For 6 crystals of space group P4/mmm that contain sulfur, mean nearest-neighbour distance, elastic constant C12, elastic constant C13 and elastic constant C33 were computed with GPAW 26.7.0 at the PBE level and are collected below.

| crystal | mean nearest-neighbour distance (Å) | C12 (GPa) | C13 (GPa) | C33 (GPa) |
|---|---|---|---|---|
| Ba3ZnP2S | 2.749 | 26.64 | 11.11 | 87 |
| Na4Mg2CS2 | 2.605 | 27.65 | 13.02 | 40 |
| Sn2TeS | 3.076 | 47.27 | 7.91 | 118 |
| Ge2SeS | 2.774 | 54.80 | 9.05 | 165 |
| YPbPS | 2.903 | 64.28 | 21.17 | 155 |
| TiPbSO2 | 2.251 | 138.28 | 38.65 | 160 |

Where the elastic constant C13 is higher, the mean nearest-neighbour distance is usually smaller. Compared with Ba3ZnP2S, YPbPS has a higher elastic constant C13 (21.17 GPa versus 11.11 GPa) and yet a larger mean nearest-neighbour distance (2.903 Å versus 2.749 Å). Among all entries, Sn2TeS has the largest mean nearest-neighbour distance at 3.076 Å, while TiPbSO2 has the smallest at 2.251 Å.